### Calculated density, minimum optical phonon frequency, Fermi velocity and volume per atom for crystals of three elements

For 12 crystals of three elements, I give the density, minimum optical phonon frequency, Fermi velocity and volume per atom below. These are calculated values, obtained with vdW-DF-C09 as implemented in SIESTA 5.4.2.

```
crystal            density (g/cm³)  min. optical phonon at Γ (cm⁻¹)  mean Fermi velocity (×10⁵ m/s)  volume per atom (Å³)
Li2InAg (F-43m)                5.7                           131.27                          10.468                17.227
VAgP2 (R-3m)                   6.1                           −44.93                           3.221                15.096
V2CN (P4/mmm)                  6.1                           199.50                           4.633                 8.707
LaMgAg2 (Heusler)              6.9                            74.88                           4.162                22.720
InCd2Ag (F-43m)                9.1                            91.72                          13.072                20.401
YZrHf2 (P-6m2)                 9.5                            50.76                           2.694                23.521
ZnNiBi2 (P-3m1)               10.4                            84.04                           6.484                21.546
VWC2 (Pmm2)                   11.0                           211.98                           3.036                 9.793
CoPtO2 (R-3m)                 11.7                           156.46                           5.644                10.181
TaAlRu2 (P4/mmm)              11.7                           139.51                           4.695                14.549
InNiAu2 (P4/mmm)              14.3                            65.41                           5.306                16.417
Ta2RuRe (Heusler)             17.1                           159.23                           4.623                15.805
```

The minimum optical phonon frequency is highest for VWC2 and lowest for VAgP2, at 211.98 cm⁻¹ and −44.93 cm⁻¹ respectively. Crystals with a larger volume per atom mostly have a lower minimum optical phonon frequency, though not in every case. InCd2Ag and VAgP2 do not fit the tendency. With 20.401 Å³ against 15.096 Å³, InCd2Ag has the larger volume per atom, while its minimum optical phonon frequency of 91.72 cm⁻¹ is higher than the −44.93 cm⁻¹ of VAgP2. Mean minimum optical phonon frequency: 63.23 cm⁻¹ for the 4 crystals that contain silver, 133.36 cm⁻¹ for all others. I list imaginary phonon frequencies as negative values. Any negative entry therefore means the structure is not stable as given.